**Calculated phonon-limited resistivity at 300 K, volume per atom, product of resistivity and mean free path and Debye temperature of crystals with the Heusler structure**

We report here the phonon-limited resistivity at 300 K, volume per atom, product of resistivity and mean free path and Debye temperature of 9 crystals with the Heusler structure, as calculated at the PBEsol level in the unnamed code.

```json
[
  {"crystal": "Ta2IrW", "resistivity from phonons at 300 K (μΩ cm)": 26.6, "volume per atom (Å³)": 16.14, "resistivity × mean free path (×10⁻¹⁶ Ω m²)": 9.161, "elastic Debye temperature (K)": 325.82},
  {"crystal": "IrWGe2", "resistivity from phonons at 300 K (μΩ cm)": 24.7, "volume per atom (Å³)": 14.45, "resistivity × mean free path (×10⁻¹⁶ Ω m²)": 9.579, "elastic Debye temperature (K)": 295.52},
  {"crystal": "Ti2CuMo", "resistivity from phonons at 300 K (μΩ cm)": 17.1, "volume per atom (Å³)": 14.54, "resistivity × mean free path (×10⁻¹⁶ Ω m²)": 9.014, "elastic Debye temperature (K)": 414.30},
  {"crystal": "TiNbMo2", "resistivity from phonons at 300 K (μΩ cm)": 11.5, "volume per atom (Å³)": 15.78, "resistivity × mean free path (×10⁻¹⁶ Ω m²)": 5.172, "elastic Debye temperature (K)": 311.25},
  {"crystal": "TaNb2W", "resistivity from phonons at 300 K (μΩ cm)": 9.1, "volume per atom (Å³)": 16.96, "resistivity × mean free path (×10⁻¹⁶ Ω m²)": 4.838, "elastic Debye temperature (K)": 273.95},
  {"crystal": "AlGaRu2", "resistivity from phonons at 300 K (μΩ cm)": 8.9, "volume per atom (Å³)": 13.26, "resistivity × mean free path (×10⁻¹⁶ Ω m²)": 5.981, "elastic Debye temperature (K)": 483.12},
  {"crystal": "Al2CoRu", "resistivity from phonons at 300 K (μΩ cm)": 5.6, "volume per atom (Å³)": 12.27, "resistivity × mean free path (×10⁻¹⁶ Ω m²)": 9.777, "elastic Debye temperature (K)": 580.52},
  {"crystal": "AlGaCo2", "resistivity from phonons at 300 K (μΩ cm)": 5.4, "volume per atom (Å³)": 11.33, "resistivity × mean free path (×10⁻¹⁶ Ω m²)": 15.206, "elastic Debye temperature (K)": 518.85},
  {"crystal": "TaNbW2", "resistivity from phonons at 300 K (μΩ cm)": 4.6, "volume per atom (Å³)": 16.48, "resistivity × mean free path (×10⁻¹⁶ Ω m²)": 6.717, "elastic Debye temperature (K)": 305.67}
]
```

TaNb2W shows the largest volume per atom (16.96 Å³) and AlGaCo2 the smallest (11.33 Å³). Broadly speaking, the volume per atom and the Debye temperature move in opposite directions: where the former is larger, the latter is usually lower. This tendency is not without exceptions. Ta2IrW has a larger volume per atom than IrWGe2 (16.14 Å³ against 14.45 Å³), yet its Debye temperature is higher (325.82 K against 295.52 K). Of the crystals in the table, 3 contain aluminium. Their mean volume per atom is 12.29 Å³, whereas the remaining crystals average 15.72 Å³.